### Calculated volume per atom, density and net spin moment per atom of crystals of space group R-3m that contain molybdenum

For 10 crystals of space group R-3m that contain molybdenum, the volume per atom, density and net spin moment per atom were calculated with PBE using VASP, and the results are given in the following table. The mean atomic mass did not come from the calculations. It was obtained directly from the formula of each crystal.

```
crystal	volume per atom (Å³)	density (g/cm³)	mean atomic mass (u)	net moment per atom (μB)
Cr4MoN5	9.22	6.73	37.4	1.04
CrMoC2	9.61	7.43	43.0	0.42
FeMo3	14.81	9.64	85.9	0.00
CrMoN2	9.58	7.62	44.0	0.70
MnMo	14.05	8.92	75.4	0.81
Zn12WMo	16.38	7.71	76.0	0.02
CoMo3	14.71	9.78	86.7	0.00
MnMo3	14.75	9.65	85.7	0.00
MoSn3S8	24.04	4.08	59.0	0.16
FeMo	13.65	9.23	75.9	0.68
```

With almost the same mean atomic mass (76.0 u against 75.9 u), Zn12WMo and FeMo still differed markedly in net spin moment per atom (0.02 μB against 0.68 μB). The mean atomic mass and the net spin moment per atom generally moved in opposite directions: a higher mean atomic mass mostly went with a smaller net spin moment per atom. This tendency did not hold for MnMo and CrMoC2. Although MnMo had the higher mean atomic mass (75.4 u against 43.0 u), its net spin moment per atom of 0.81 μB was larger than the 0.42 μB of CrMoC2. For the 3 crystals in the table that contain chromium, the net spin moment per atom averaged 0.72 μB. The remaining crystals averaged 0.24 μB.